## Calculated electron affinity and minimum direct gap for films that contain yttrium

The table lists electron affinity and minimum direct gap for 6 films that contain yttrium, calculated with HSE06@PBE in GPAW 26.7.0. Structures were relaxed beforehand with PBE.

```
crystal	crystal structure	film	electron affinity (eV)	minimum direct gap (eV)
Y2Se2S(11-20)	P-6m2	6.6 Å	2.9	1.36
YTaO4(100)	I-4m2	4.0 Å	2.2	6.42
YAlO3(11-20)	R-3c	8.0 Å	2.1	5.53
KYS2(11-20)	R-3m	4.0 Å	2.0	4.09
Y2O3(11-20)	P-3m1	3.7 Å	1.6	4.53
LuYO3(11-20)	P3m1	5.4 Å	1.5	3.98
```

Electron affinity and minimum direct gap look unrelated across these entries. Y2Se2S(11-20) has the largest electron affinity in the table, 2.9 eV, and LuYO3(11-20) the smallest, 1.5 eV.